## Table of density and band gap for crystals of three elements

The density and band gap given here for 9 crystals of three elements were calculated, with PW91 as the method and VASP 6.6.1 as the code.

```
crystal	structure	density (g/cm³)	band gap (eV)
LiRhO2	R-3m	6.1	1.349
Al2AsP	R3m	3.0	1.421
Ta2WN3	P-6	14.3	0.000
ZrHfS4	P-4m2	5.3	0.830
ScAlN2	P4/mmm	4.1	0.727
ZrGeO4	P-4m2	5.7	0.899
TaRu3W4	P4/mmm	16.3	0.000
GaInBi2	P4/mmm	8.9	0.000
TaTeS	F-43m	7.5	0.000
```

Splitting the table helps here: 3 crystals contain tantalum, with a mean band gap of 0.000 eV, while the other crystals average 0.871 eV. In most cases, the crystal with the higher density has the smaller band gap. Compare LiRhO2 and ScAlN2: LiRhO2 has a higher density, 6.1 g/cm³ against 4.1 g/cm³, and still its band gap of 1.349 eV is larger than the 0.727 eV of ScAlN2.